**Lattice parameter a and density of states near the Fermi level in crystals with the cubic Laves structure**

The table lists the lattice parameter a and density of states near the Fermi level of 9 crystals with the cubic Laves structure, all calculated with PBE in the unnamed plane-wave code.

```
crystal  a (Å)  DOS within 0.2 eV of the Fermi level (states/eV per atom)
CaRh2    7.563                                                       1.09
TaV2     7.132                                                       1.35
MgZn2    7.375                                                       0.25
HfMo2    7.571                                                       0.53
ScNi2    6.913                                                       0.78
HfW2     7.619                                                       0.44
HfNi2    6.932                                                       0.61
LaNi2    7.376                                                       0.58
TaZn2    7.103                                                       0.41
```

We see no clear link between the lattice parameter a and the density of states near the Fermi level here. The lattice parameter a hardly separates CaRh2 (7.563 Å) from HfMo2 (7.571 Å), but the density of states near the Fermi level does, with 1.09 states/eV per atom against 0.53 states/eV per atom. TaV2 has the highest density of states near the Fermi level in the table, 1.35 states/eV per atom, and MgZn2 has the lowest density of states near the Fermi level, 0.25 states/eV per atom.